# Data set: density and volume per atom of crystals of space group P3m1

The table below gives calculated density and volume per atom for 17 crystals of space group P3m1, obtained with PBE as implemented in the unnamed plane-wave code. The column giving mean atomic mass is obtained from each formula and is not an outcome of the calculations.

```
crystal,density (g/cm³),mean atomic mass (u),volume per atom (Å³)
GaSb3,5.82,108.75,31.0
Al2GaSb3,4.50,81.49,30.1
Cd3Se2S,5.13,87.87,28.5
Ga2InAs3,5.17,79.84,25.7
Ga3As4Se,4.76,73.48,25.6
Ga3As2P,4.75,65.00,22.7
Zn5CdS6,4.14,52.64,21.1
Al3SiSe,3.08,37.60,20.3
ZnBe2Se3,4.58,53.39,19.4
ZnBe5Se6,4.41,48.69,18.3
BaMg3H4,2.60,26.78,17.1
Zn4O,6.37,55.50,14.5
V,6.11,50.94,13.9
BP2,2.95,24.25,13.6
Ta2N,15.35,125.30,13.6
SiGe3C4,5.18,36.75,11.8
NaB4,2.02,13.25,10.9
```

- Across the set, density ranges from 2.02 g/cm³ for NaB4 to 15.35 g/cm³ for Ta2N.
- On the whole, mean atomic mass and density rise together: where the mean atomic mass is higher, the density tends to be higher as well.
- Al2GaSb3 and V go against this tendency. The mean atomic mass of Al2GaSb3 is higher (81.49 u compared with 50.94 u), but its density, at 4.50 g/cm³, is lower than the 6.11 g/cm³ of V.
- With 30.1 Å³ per atom against 13.9 Å³, Al2GaSb3 is the less dense crystal, even though its atoms are heavier than those of V.
- The same holds for Cd3Se2S compared with Zn4O: although the mean atomic mass of Cd3Se2S (87.87 u) is higher than that of Zn4O (55.50 u), the density of Cd3Se2S is lower, at 5.13 g/cm³ against 6.37 g/cm³.
- The volume per atom of Cd3Se2S is 28.5 Å³, compared with 14.5 Å³ for Zn4O. That difference outweighs the heavier atoms of Cd3Se2S, which is why Cd3Se2S ends up the less dense of the two.